We calculate the work function and density of states near the Fermi level of 7 films that contain copper with PBEsol in VASP and collect the values in the table below.

| crystal | crystal structure | film | work function (eV) | DOS within 0.2 eV of the Fermi level (states/eV per atom) |
|---|---|---|---|---|
| Y2NiCuGe(100) | – | 8 Å, Cu at the surface | 3.75 | 0.8 |
| AlCu(100) | C2/m | 8.8 Å | 4.10 | 0.4 |
| Cu2Pt(001) | I4/mmm | 9.8 Å | 4.52 | 0.4 |
| NiCu6(100) | C2/m | 8.3 Å | 4.68 | 0.4 |
| Cu3Ag3Si2(100) | – | 7 Å, Ag at the surface | 4.72 | 0.4 |
| Fe2NiCu3(010) | – | 11 Å, Fe at the surface | 4.72 | 0.8 |
| Ta10CuRuW8(110) | – | 9 Å, Cu at the surface | 4.81 | 0.8 |

The work function and the density of states near the Fermi level show no clear relation in this table.